For 11 point defects in crystals that contain gallium, the table shows change in volume per atom and distance to the site's neighbours. These are results of PET-OMat-S calculations run in UPET.

| crystal | crystal structure | defect | change in volume (%) | mean distance to neighbours (Å) |
|---|---|---|---|---|
| Nb3Ga | Pm-3n | Pb-doped, cell of 32 atoms | 1.6 | 3.01 |
| GaInSb2 | R3m | Mg-doped, cell of 28 atoms | 0.6 | 2.84 |
| AlGa5N6 | P31m | 5.56% C | 0.9 | 1.94 |
| AlGaO3 | Cm | Ge-doped, cell of 30 atoms | 0.5 | 1.97 |
| Ga2In2Sb3P | R3m | 8.33% S | -1.0 | 2.61 |
| YGa3N4 | P-43m | Cd-doped, cell of 32 atoms | -0.9 | 2.20 |
| GaF3 | R-3c | V-doped, cell of 32 atoms | 1.6 | 1.97 |
| GaP | I-4m2 | 25% Zn, +1.5% biaxial strain in the (001) plane | -0.6 | 2.38 |
| GaCuSe2 | I-42d | Nb-doped, cell of 40 atoms | 0.8 | 2.53 |
| GaInSbAs | P3m1 | Si-doped, cell of 36 atoms | 0.1 | 2.56 |
| GaInP2 | R3m | Zn-doped, cell of 28 atoms | -1.9 | 2.37 |

In this set, the change in volume per atom does not follow the distance to the site's neighbours in any clear way. The 3 crystals that contain antimony have a mean distance to the site's neighbours of 2.67 Å. The others average 2.30 Å. The distance to the site's neighbours ranges from 1.94 Å for AlGa5N6 with 5.56% C to 3.01 Å for Pb-doped Nb3Ga.